Maximum atomic spin moment and maximum gap near the Fermi level of point defects in crystals that contain titanium from calculation

Below are the calculated maximum atomic spin moment and maximum gap near the Fermi level of 8 point defects in crystals that contain titanium. All values come from PBEsol calculations in CP2K. Structural relaxation was done separately, with PBE, before these calculations.

| crystal | crystal structure | defect | max. spin moment of an atom (μB) | max. gap near the Fermi level (eV) |
|---|---|---|---|---|
| Ba2ZrTiO6 | Fm-3m | 16.7% N | 0.865 | 1.079 |
| TiSi2O6 | C222 | Sb-doped, cell of 36 atoms | 0.501 | 1.841 |
| ZrTi3O8 | C222 | V-doped, cell of 36 atoms | 1.029 | 1.884 |
| Li2TiWO6 | R3 | Li-on-Ti antisite, cell of 40 atoms | 0.759 | 2.249 |
| TiO2 | Pnma | V-doped, cell of 24 atoms | 0.950 | 2.309 |
| BaTiO3 | R3m | Ba vacancy, cell of 34 atoms | 0.152 | 2.478 |
| Mg2TiSiO6 | Cm | Mg vacancy (6-fold site), cell of 29 atoms | 0.000 | 2.557 |
| TiSiO4 | I-4 | Ti vacancy, cell of 23 atoms | 0.896 | 2.588 |

A plot of the maximum atomic spin moment against the maximum gap near the Fermi level would show no clear trend for this set. V-doped ZrTi3O8 shows the largest maximum atomic spin moment in the table, 1.029 μB, while the Mg vacancy in Mg2TiSiO6 shows the smallest, 0.000 μB.